## Effective electron mass, energy above the bulk and mean nearest-neighbour distance of single layers

The effective electron mass, energy above the bulk and mean nearest-neighbour distance below are computed values. We got them with HSE06+D3 in VASP 6.6.1, for 9 single layers.

```
crystal  electron mass (mₑ)  energy above the bulk (J/m²)  mean nearest-neighbour distance (Å)
As2Te2S                0.10                           0.3                                 2.73
InS                    0.24                           0.2                                 2.52
Bi2Te3                 0.10                           0.2                                 3.08
SiBiTe3                0.14                           0.2                                 2.60
SnS2                   0.36                           0.2                                 2.56
In2TeSe                0.18                           0.2                                 2.74
MgCl2                  0.40                           0.1                                 2.50
InSbS                  0.25                           0.2                                 2.62
SiS2                   0.26                           0.2                                 2.29
```

For the mean nearest-neighbour distance, the two ends are Bi2Te3 at 3.08 Å and SiS2 at 2.29 Å. Put the mean nearest-neighbour distance next to the effective electron mass. Mostly, when one goes up, the other goes down. But look at SnS2 and InS. SnS2 has the larger mean nearest-neighbour distance, 2.56 Å against 2.52 Å. Yet its effective electron mass is larger: 0.36 mₑ against 0.24 mₑ.